The table below lists maximum atomic spin moment and maximum gap near the Fermi level for 9 point defects in crystals that contain lithium. All values were calculated with HSE06@PBE in GPAW 26.7.0. The structures were not relaxed with the method used here. That step was done with PBE.

| crystal | crystal structure | defect | max. spin moment of an atom (μB) | max. gap near the Fermi level (eV) |
|---|---|---|---|---|
| CsLiSO4 | P6_3 | Ba-doped, cell of 28 atoms | 0.1 | 4.9 |
| NaLiBrCl | R3m | Br vacancy, cell of 27 atoms | 0.0 | 4.1 |
| LiBr | I4/mmm | Se-doped, +2% biaxial strain in the (001) plane, cell of 32 atoms | 0.3 | 3.8 |
| LiTaO3 | R3c | Ta-on-Li antisite, cell of 40 atoms | 0.7 | 3.7 |
| LiGeBO4 | I-4 | B vacancy, cell of 34 atoms | 0.4 | 3.5 |
| LiTaNbAgO6 | C2 | Nb interstitial, cell of 31 atoms | 0.4 | 2.1 |
| LiPbIO | C2/m | I interstitial, cell of 25 atoms | 0.2 | 2.0 |
| Li4SiGeS6 | Cm | Zn-doped, cell of 36 atoms | 0.2 | 1.9 |
| Li2CdSnS4 | Pmn2_1 | Cl-doped, cell of 32 atoms | 0.2 | 1.4 |

There is no clear link between maximum gap near the Fermi level and maximum atomic spin moment among these crystals. The maximum atomic spin moment of the Ta-on-Li antisite in LiTaO3 is the largest here, 0.7 μB. The maximum atomic spin moment of the Br vacancy in NaLiBrCl is the smallest, 0.0 μB. For the 5 crystals that contain oxygen, I get a mean maximum atomic spin moment of 0.4 μB. The remaining ones give 0.2 μB.